For 10 crystals of three elements, we calculated the band gaps with HSE03 in VASP, and the results are listed in the table. Keep in mind that the structures were not relaxed with the same method: the relaxation was done with PBE. Unlike the other columns, the mean atomic mass needs no calculation, since the formula alone fixes it.

| crystal | band gap (eV) | mean atomic mass (u) |
|---|---|---|
| CaTi4Se8 (R-3m) | 0.00 | 66.4 |
| Zn3Te2Se (Imm2) | 1.69 | 88.4 |
| KAuBr2 (P-3m1) | 1.93 | 99.0 |
| Si5SnC6 (P3m1) | 1.32 | 27.6 |
| TaBiSe4 (I4_1/a) | 0.88 | 117.6 |
| BaTiO3 (Amm2) | 3.51 | 46.6 |
| Zn2TeSe (R3m) | 1.26 | 84.3 |
| Pb3Te2S (P-3m1) | 0.94 | 151.5 |
| BiVO4 (C2/c) | 1.61 | 54.0 |
| Cs3IBr2 (P-6m2) | 4.47 | 114.2 |

The largest band gap in the table belongs to Cs3IBr2, at 4.47 eV, and the smallest to CaTi4Se8, at 0.00 eV. If you look for a link between mean atomic mass and band gap in these data, you will not find a clear one. The mean band gap is 0.96 eV for the 4 crystals that contain selenium and 2.30 eV for all the others.